Using UPET with PET-OMat-S, we calculated the elastic constant C13, transverse speed of sound and longitudinal speed of sound of 12 crystals of four elements. The results are tabulated here.

```
crystal	C13 (GPa)	transverse speed of sound (km/s)	longitudinal speed of sound (km/s)
Cs4NbBiBr12 (R-3m)	2	0.8	1.4
In3CuAu2Sn6 (P-3m1)	27	1.0	2.3
AlGa2In2Sb5 (I-4m2)	32	2.1	3.7
Ga2InBi2P (I-4m2)	33	1.6	3.1
MgZn2Cd2S5 (R3m)	39	2.4	4.8
Al2GaSbAs2 (I-4m2)	42	2.8	4.9
Mg2ZrSnS6 (R3)	44	2.7	5.4
MnAlInNi (P4/mmm)	88	2.8	5.0
TiNb2CN2 (I4/mmm)	107	4.6	8.1
VCoNiSi3 (R3m)	112	3.6	6.9
Ta3Co2NiSi3 (P3m1)	139	2.5	5.2
HfNb2CN2 (P-3m1)	174	3.6	6.4
```

A higher elastic constant C13 mostly goes with a higher longitudinal speed of sound, though not in every case. For Ta3Co2NiSi3 and TiNb2CN2, the trend is reversed: 139 GPa against 107 GPa in elastic constant C13, but 5.2 km/s against 8.1 km/s in longitudinal speed of sound, so the longitudinal speed of sound of Ta3Co2NiSi3 is lower. With 174 GPa, the elastic constant C13 of HfNb2CN2 is the highest in the set. At the other end, Cs4NbBiBr12 has 2 GPa.